Computed minimum direct gap, maximum zone-centre phonon frequency without LO shift, elastic constant C13 and elastic constant C33 for crystals that contain nitrogen

We calculated the minimum direct gap, maximum zone-centre phonon frequency without LO shift, elastic constant C13 and elastic constant C33 of 11 crystals that contain nitrogen with PBE in VASP. The table collects the results.

| crystal | structure | minimum direct gap (eV) | max. phonon at Γ, no LO shift (cm⁻¹) | C13 (GPa) | C33 (GPa) |
|---|---|---|---|---|---|
| YScN2 | P3m1 | 2.0 | 527.08 | 92.5 | 170.8 |
| SrMg2N2 | P-3m1 | 1.7 | 475.91 | 48.6 | 178.7 |
| Li2HfN2 | P-3m1 | 2.7 | 635.29 | 55.4 | 193.1 |
| Al4P3N | R3m | 0.4 | 668.22 | 51.3 | 207.1 |
| Al2Ga3InN6 | P-4m2 | 1.4 | 748.50 | 131.7 | 239.8 |
| Sc4InN5 | I4/mmm | 0.2 | 615.67 | 112.2 | 327.2 |
| YAlN2 | P4/mmm | 0.3 | 592.76 | 98.7 | 332.0 |
| YSc2GaN4 | P4/mmm | 0.3 | 716.48 | 116.5 | 335.7 |
| Sc2AlN3 | I4/mmm | 0.4 | 700.75 | 128.0 | 376.7 |
| HfSi5N8 | R-3m | 1.9 | 921.73 | 105.3 | 484.4 |
| B3PN2 | I-4m2 | 1.6 | 1022.25 | 132.4 | 557.8 |

B3PN2 has the highest maximum zone-centre phonon frequency without LO shift in the table (1022.25 cm⁻¹), and SrMg2N2 has the lowest maximum zone-centre phonon frequency without LO shift (475.91 cm⁻¹). Where the maximum zone-centre phonon frequency without LO shift is higher, the elastic constant C33 is mostly higher as well. One exception is Al4P3N, whose maximum zone-centre phonon frequency without LO shift (668.22 cm⁻¹) is higher than that of YAlN2 (592.76 cm⁻¹) while its elastic constant C33 (207.1 GPa) is lower than that of YAlN2 (332.0 GPa). Al2Ga3InN6 and Sc2AlN3 also run counter to the trend, with maximum zone-centre phonon frequency without LO shift values of 748.50 cm⁻¹ and 700.75 cm⁻¹ but elastic constant C33 values of 239.8 GPa and 376.7 GPa, respectively, i.e., a higher maximum zone-centre phonon frequency without LO shift but a lower elastic constant C33 for Al2Ga3InN6.